Table of formation energy and mean nearest-neighbour distance for crystals that contain lithium

The table below lists formation energy and mean nearest-neighbour distance for 13 crystals that contain lithium. All values were calculated with MACE-MPA-0 in MACE.

| crystal | structure | formation energy (eV/atom) | mean nearest-neighbour distance (Å) |
|---|---|---|---|
| LiAl10CuO16 | P2/m | -2.9179 | 1.854 |
| Li2ZrSiO5 | P4/nmm | -2.9018 | 1.822 |
| KLiTa2O6 | Pmm2 | -2.8136 | 2.036 |
| Li2NbSbO6 | P4/mmm | -2.0439 | 2.111 |
| Li4MgPbO4 | C2/m | -1.7923 | 1.996 |
| LiInO2 | P4/mmm | -1.4456 | 2.031 |
| LiNbS3 | R3c | -0.8831 | 2.363 |
| Li2InSbSe4 | I-4m2 | -0.7078 | 2.801 |
| LiSbS2 | C2/c | -0.6839 | 2.553 |
| Li5Sn2 | R-3m | -0.4031 | 2.793 |
| NaLiFe2As2 | P4mm | -0.3445 | 2.509 |
| LiLaZn4Ge4 | P4mm | -0.2584 | 2.642 |
| Li3Ag | P6_3/mmc | -0.1556 | 2.830 |

The largest mean nearest-neighbour distance belongs to Li3Ag, with 2.830 Å. The smallest belongs to Li2ZrSiO5, with 1.822 Å. Crystals with a higher formation energy mostly have a larger mean nearest-neighbour distance as well. It is a tendency, not a strict rule. NaLiFe2As2 is one case that doesn't fit. Its formation energy of -0.3445 eV/atom is higher than the -0.7078 eV/atom of Li2InSbSe4. Its mean nearest-neighbour distance of 2.509 Å is smaller than the 2.801 Å of Li2InSbSe4. Likewise, Li4MgPbO4 and KLiTa2O6 do not follow it. For formation energy, Li4MgPbO4 comes out at -1.7923 eV/atom and KLiTa2O6 at -2.8136 eV/atom, so Li4MgPbO4 has the higher formation energy. For mean nearest-neighbour distance, Li4MgPbO4 gives 1.996 Å and KLiTa2O6 gives 2.036 Å, so the mean nearest-neighbour distance of Li4MgPbO4 is smaller.